For 13 films that contain lithium, the table gives the ionisation energy and band gap as calculated with PBEsol in VASP. The geometries come from an earlier relaxation with PBE.

| crystal | crystal structure | film | ionisation energy (eV) | band gap (eV) |
|---|---|---|---|---|
| LiSiNO(100) | Pca2_1 | 10.5 Å | 6.017 | 3.52 |
| Li3Sb(110) | Fm-3m | 4.6 Å | 3.530 | 0.59 |
| LiGaSe2(11-20) | R3m | 12.2 Å | 5.570 | 0.86 |
| LiBC5(010) | Amm2 | 11.5 Å | 5.252 | 0.24 |
| Li2PdO2(010) | Immm | 5.7 Å | 4.249 | 0.97 |
| LiScS2(11-20) | R-3m | 7.4 Å | 5.520 | 1.95 |
| LiCl(11-20) | wurtzite | 13.7 Å | 7.570 | 5.75 |
| LiNbO3(11-20) | R3c | 10.4 Å | 6.711 | 3.11 |
| Li5I3Br2(110) | – | 11 Å, Br at the surface | 5.308 | 3.27 |
| Li5I3Cl2(110) | – | 11 Å, Cl at the surface | 4.772 | 2.96 |
| LiAlO2(11-20) | R-3m | 5.7 Å | 6.052 | 3.51 |
| BaLiBi(10-10) | P-62m | 7.3 Å | 2.820 | 0.40 |
| Li6TeO6(10-11) | R-3 | 5.0 Å | 4.730 | 2.68 |

As a tendency, the ionisation energy is higher in those crystals whose band gap is larger. Li5I3Cl2(110) and LiGaSe2(11-20) go against this tendency: Li5I3Cl2(110) has the larger band gap of the two (2.96 eV against 0.86 eV), yet its ionisation energy, 4.772 eV, is lower than that of LiGaSe2(11-20), 5.570 eV.